I calculated the volume per atom, maximum zone-centre phonon frequency without LO shift and minimum optical phonon frequency of 15 crystals that contain lead with SevenNet-0, using SevenNet, and collected the results in the following table.

```
crystal         structure  volume per atom (Å³)  max. phonon at Γ, no LO shift (cm⁻¹)  min. optical phonon at Γ (cm⁻¹)
Sr4SnPbO8            C2/m                 16.07                                 650.0                           -70.42
TaAlPb2O6           Fm-3m                 12.41                                 811.3                           -38.17
TaPbSe2             P-6m2                 24.94                                 238.3                            17.57
TaPb2BiO6           Fm-3m                 16.03                                 773.6                          -197.96
GePb3S4            P4/mmm                 25.65                                 254.5                          -184.32
K2CuPbI6            Fm-3m                 42.77                                 115.4                           -29.21
Al2SnPbO6             R32                 10.95                                 722.9                          -193.14
TaPb2BiO6            Amm2                 17.74                                 778.3                            30.71
TiSnPb2O6            I4mm                 13.45                                 746.9                           -70.36
Ba3SrZr2Pb2O12       I4mm                 15.75                                 728.5                          -129.37
Ru2Pb3O7           I4/mmm                 13.87                                 469.8                          -131.84
HgPtPb4              I422                 27.20                                 122.9                           -30.42
SrTi2PbO6           Fm-3m                 12.40                                 784.1                          -154.70
HfSnPb2O6            P4mm                 14.38                                 739.1                           -56.37
Sc2TiPbO6          P4/mmm                 12.82                                 825.5                          -412.18
```

I found that a higher maximum zone-centre phonon frequency without LO shift usually went together with a smaller volume per atom. This did not hold for TaPb2BiO6 (Amm2) and Al2SnPbO6. The maximum zone-centre phonon frequency without LO shift of TaPb2BiO6 (Amm2) was higher, 778.3 cm⁻¹ against 722.9 cm⁻¹, yet its volume per atom was larger, 17.74 Å³ against 10.95 Å³. Splitting the table into the 11 crystals that contain oxygen and the rest gave a mean volume per atom of 14.17 Å³ for the first group and 30.14 Å³ for the second.

A negative entry in the phonon table marked an imaginary frequency. We took this to mean that the structure was not stable as it was set up.